### Table of density and volume per atom for crystals that contain sodium

The density and volume per atom below were calculated for 14 crystals that contain sodium with PET-OMAD-S, using UPET.

| crystal | structure | density (g/cm³) | volume per atom (Å³) |
|---|---|---|---|
| Na8S3O | Pm-3m | 1.985 | 20.645 |
| NaLiCl2 | P4/mmm | 2.152 | 19.446 |
| Na2LiF3 | P-3m1 | 2.763 | 11.010 |
| Na2InCl3 | P-3m1 | 2.989 | 24.736 |
| K2Na2SiGeAs4 | C2 | 3.193 | 27.281 |
| Na4Mg3ZnAs4 | I-42m | 3.325 | 22.053 |
| Na6WSiO8 | P2 | 4.197 | 11.818 |
| NaSnAs | P6_3mc | 4.468 | 26.836 |
| NaZrTiBiO6 | Cm | 4.865 | 15.941 |
| NaLiHgTe2 | P-4m2 | 5.346 | 30.175 |
| NaReO4 | I4_1/a | 5.409 | 13.979 |
| NaLaTa2O6 | P4/mmm | 8.095 | 12.714 |
| NaHg2 | P6/mmm | 10.097 | 23.253 |
| NaAu2 | cubic Laves | 11.691 | 19.739 |

The density says little about the volume per atom in this set of crystals. Density is the mean atomic mass divided by the volume per atom. With mass in u and volume in Å³, multiplying by 1.6605 gives g/cm³. The highest density belongs to NaAu2 at 11.691 g/cm³, the lowest density to Na8S3O at 1.985 g/cm³.